Crystals that contain lead, calculated band gaps

SIESTA calculations with LDA gave the band gaps of the 6 crystals that contain lead set out in the table. The crystal structures had been relaxed beforehand with r2SCAN. Mean atomic masses are worked out from the formulae alone and are not part of the computed results.

```
crystal         structure  band gap (eV)  mean atomic mass (u)
GaPt6Pb            P4/mmm           0.00                 180.9
Mg2Hg2Ge3PbAs8         C2           0.00                  92.1
Cs2GePbO4              C2           2.35                  76.2
PbZrO3               P4mm           2.10                  69.3
Rb2GePbO4              C2           2.51                  64.3
K2GePbO4               C2           2.76                  52.8
```

The band gap drops steadily down the group in K2GePbO4 2.76 eV, Rb2GePbO4 2.51 eV, Cs2GePbO4 2.35 eV, the rest of the formula staying the same. Taken across the table, the crystals with the higher mean atomic mass mostly show the smaller band gap. It does not hold for Cs2GePbO4 against PbZrO3: mean atomic mass 76.2 u against 69.3 u, but band gap 2.35 eV against 2.10 eV, so the band gap of Cs2GePbO4 is larger.